**Summary of density of states near the Fermi level and change in volume per atom for point defects in crystals that contain copper**

The table lists the density of states near the Fermi level and change in volume per atom of 10 point defects in crystals that contain copper, calculated with PBEsol in the unnamed plane-wave code.

| crystal | crystal structure | defect | DOS within 0.4 eV of the Fermi level (states/eV per atom) | change in volume (%) |
|---|---|---|---|---|
| InCuSe2 | R3m | Ga-doped, cell of 28 atoms | 0.155 | -1.4 |
| CuAsS | Pnma | 12.5% P | 0.108 | -1.2 |
| CuPSe | Pnma | Ni-doped, cell of 24 atoms | 0.292 | -0.9 |
| ZnAlCu12Bi2 | P-6m2 | 16.7% Pb | 0.298 | -0.5 |
| AlCuPt2 | P4/mmm | Ni-doped, cell of 32 atoms | 0.313 | -0.2 |
| ZrTiCu2 | Cm | 25% Ag | 0.960 | 0.0 |
| Cu3Sn | P6_3/mmc | Mn-doped, cell of 24 atoms | 0.320 | 0.6 |
| Al2Cu | I4/mcm | 6.25% V | 0.390 | 0.7 |
| FeNiCu | P3m1 | Pt-doped, cell of 27 atoms | 0.866 | 1.8 |
| Ni2Cu3 | R-3m | 12.5% Pt | 0.793 | 2.6 |

The change in volume per atom is largest for Ni2Cu3 with 12.5% Pt, with 2.6 %, and smallest for Ga-doped InCuSe2, with -1.4 %. Crystals with a larger change in volume per atom tend to have a higher density of states near the Fermi level as well, though not without exceptions. One departure from this is found for Al2Cu with 6.25% V compared with ZrTiCu2 with 25% Ag. The change in volume per atom is larger for Al2Cu with 6.25% V (0.7 % against 0.0 %), but the density of states near the Fermi level is lower (0.390 states/eV per atom against 0.960 states/eV per atom).